Below are 6 point defects in crystals that contain silicon. We calculated their change in volume per atom and distance to the site's neighbours with PBE, using VASP 6.6.1.

```
crystal   crystal structure                      defect  change in volume (%)  mean distance to neighbours (Å)
Si3GeSn4                 Pm                    6.25% Sb                   0.6                            2.746
CoSi                  P2_13  Ge-doped, cell of 32 atoms                   0.9                            2.578
Si3GeO8                Pmmm                    4.17% Cl                   6.3                            2.150
SiGe3                  P3m1  As-doped, cell of 32 atoms                   1.6                            2.552
SiSn                   Pmm2                    6.25% As                  -0.9                            2.618
Si2C3                 I-4m2                     16.7% B                   3.6                            2.010
```

Of all crystals in the table, Si3GeO8 with 4.17% Cl has the largest change in volume per atom (6.3 %). SiSn with 6.25% As has the smallest change in volume per atom (-0.9 %). Crystals with a larger distance to the site's neighbours tend to have a smaller change in volume per atom. Compare Si3GeSn4 with 6.25% Sb (distance to the site's neighbours 2.746 Å, change in volume per atom 0.6 %) with SiSn with 6.25% As (distance to the site's neighbours 2.618 Å, change in volume per atom -0.9 %). Si3GeSn4 with 6.25% Sb has the larger distance to the site's neighbours, yet the larger change in volume per atom.